# Films with (001) faces: work function and density of states near the Fermi level

The table below gives the work function and density of states near the Fermi level of 12 films with (001) faces, which I calculated with PBEsol in GPAW 26.7.0.

```
crystal        crystal structure                     film  work function (eV)  DOS within 0.2 eV of the Fermi level (states/eV per atom)
Hf3C2N(001)                    –   14 Å, C at the surface               3.277                                                       0.16
TaB(001)                    Cmcm                    9.4 Å               3.691                                                       0.28
TiAl(001)                   C2/m                    8.6 Å               3.839                                                       0.93
ZrTiSi4(001)                P2/c                    8.5 Å               4.060                                                       0.56
Ta2WSi6(001)                C222                   13.1 Å               4.071                                                       0.60
W3Si4Ge2(001)               C2/m                   18.0 Å               4.161                                                       0.41
Ge3Sn4(001)                 C2/m                   18.4 Å               4.243                                                       0.47
Zr2AlPt(001)                   –   8 Å, Al at the surface               4.251                                                       0.93
HfC(001)                       –  12 Å, Hf at the surface               4.261                                                       0.15
Co3RuSi4(001)                  –   9 Å, Ru at the surface               4.486                                                       0.51
Al(001)                      fcc                    4.0 Å               4.494                                                       0.54
Cu2Pt(001)                I4/mmm                   19.6 Å               4.523                                                       0.40
```

There is no evident tendency linking work function and density of states near the Fermi level among these entries. Ge3Sn4(001) and HfC(001) have nearly the same work function (4.243 eV and 4.261 eV) but clearly different density of states near the Fermi level (0.47 states/eV per atom and 0.15 states/eV per atom). Averaged over the 3 crystals that contain aluminium, the density of states near the Fermi level is 0.80 states/eV per atom. For the rest it is 0.39 states/eV per atom.